**Formation energy, net spin moment per atom and volume per atom of crystals that contain germanium**

Using PBE in VASP, we calculated the formation energy, net spin moment per atom and volume per atom of 10 crystals that contain germanium, and the results are listed below. For mean atomic mass, the formula is all that is needed, so this column is not a calculated property.

```
crystal,formation energy (eV/atom),mean atomic mass (u),net moment per atom (μB),volume per atom (Å³)
Li8Ni2Ge3 (R-3c),-0.310,30.1,0.000,14.1
MgMnGe2N4 (Cm),0.013,35.1,0.620,13.6
V2MnGeP (P6_3/mmc),-0.334,52.1,0.000,13.6
Cr3Ni2Ge3C (P6_3/mcm),-0.114,55.9,0.250,11.8
Y4Ni9Ge5 (R-3m),-0.564,69.3,0.000,15.3
ZrNbNi2Ge2 (Pm),-0.590,74.5,0.000,15.1
MnRhGe (Ima2),-0.352,76.8,1.282,14.8
Mn4Pd7Ge6 (Im-3m),-0.271,82.4,0.995,16.1
LaMnGe2 (I4_1/amd),-0.489,84.8,0.000,21.0
Co8Pt4Ge5 (I4/m),-0.115,95.0,0.321,13.3
```

Crystals with a higher formation energy tend to have a smaller volume per atom, though there are exceptions. Exceptions exist. For Mn4Pd7Ge6, the formation energy is -0.271 eV/atom and the volume per atom 16.1 Å³, for MnRhGe they are -0.352 eV/atom and 14.8 Å³, so the formation energy of Mn4Pd7Ge6 is higher while its volume per atom is larger. At the top end of the formation energy range sits MgMnGe2N4 with 0.013 eV/atom, and at the bottom end sits ZrNbNi2Ge2 with -0.590 eV/atom.

Calculations of this kind say nothing about whether all these crystals can be made. Some of them exist only as predictions.